Using SevenNet-l3i5 in SevenNet 0.13.0, we calculated the elastic constant C13 and elastic constant C33 of 15 crystals that contain lithium, and the results are collected in the table below. Unlike the other columns, the mean atomic mass was not calculated but simply read off the chemical formula.

| crystal | structure | C13 (GPa) | C33 (GPa) | mean atomic mass (u) |
|---|---|---|---|---|
| LiZnB2 | P-6m2 | 10.5 | 454 | 23.48 |
| LiScCu2O4 | P4/mmm | 17.0 | 150 | 30.37 |
| LiCuI2 | P4/mmm | 28.7 | 40 | 81.07 |
| LiZn2Tl | I4/mmm | 35.2 | 50 | 85.52 |
| LiAlO2 | R-3m | 35.7 | 243 | 16.48 |
| LiGa2CuSe4 | I-4 | 36.4 | 61 | 65.73 |
| LiAlTe2 | R-3m | 20.4 | 61 | 72.28 |
| Li2NbVO6 | R-3 | 99.8 | 235 | 25.37 |
| Li2ZnCdF6 | R3 | 32.2 | 75 | 30.57 |
| Li2TaNbO6 | R3 | 68.4 | 212 | 38.37 |
| LiCu3O2 | R-3m | 74.8 | 89 | 38.26 |
| LiInSe | P4/mmm | 14.7 | 86 | 66.91 |
| Li2TaSbO6 | P4/m | 49.0 | 425 | 41.26 |
| LiHf2BiO6 | R3 | 60.8 | 164 | 66.89 |
| Li4Mg2GaAu | R3m | 25.7 | 59 | 42.88 |

For elastic constant C13, Li2NbVO6 sits at the upper end of the table with 99.8 GPa and LiZnB2 at the lower end with 10.5 GPa. In this table, the elastic constant C13 does not rise or fall in any consistent way with the elastic constant C33.